The table below collects the volume per atom and density of 9 crystals that contain nitrogen, all of them calculated with PBE in the unnamed code.

| crystal | structure | volume per atom (Å³) | density (g/cm³) |
|---|---|---|---|
| B4P3N | R3m | 10.38 | 3.003 |
| Na2CaIN | P4/mmm | 23.32 | 3.232 |
| Sc2InN3 | C2/m | 12.00 | 5.689 |
| Ti5Nb2N7 | C2/m | 9.94 | 6.241 |
| Sc3HfN4 | Pm-3m | 11.48 | 6.676 |
| HfGaN2F | P-6m2 | 12.48 | 7.856 |
| ZrHfN | Pmn2_1 | 15.89 | 9.886 |
| HfNbN2 | Pmma | 11.25 | 11.045 |
| ZrHf3N2 | Amm2 | 15.73 | 11.518 |

Of the crystals listed, ZrHf3N2 has the highest density, 11.518 g/cm³, and B4P3N the lowest, at 3.003 g/cm³. The volume per atom and the density of these crystals do not appear to be related in any clear way. The density of a crystal is the mean atomic mass divided by the volume per atom. With the mass in u and the volume in Å³, multiplying this ratio by 1.6605 gives the density in g/cm³.

PBE usually gives volumes slightly larger than measured ones, and therefore densities that are slightly too low.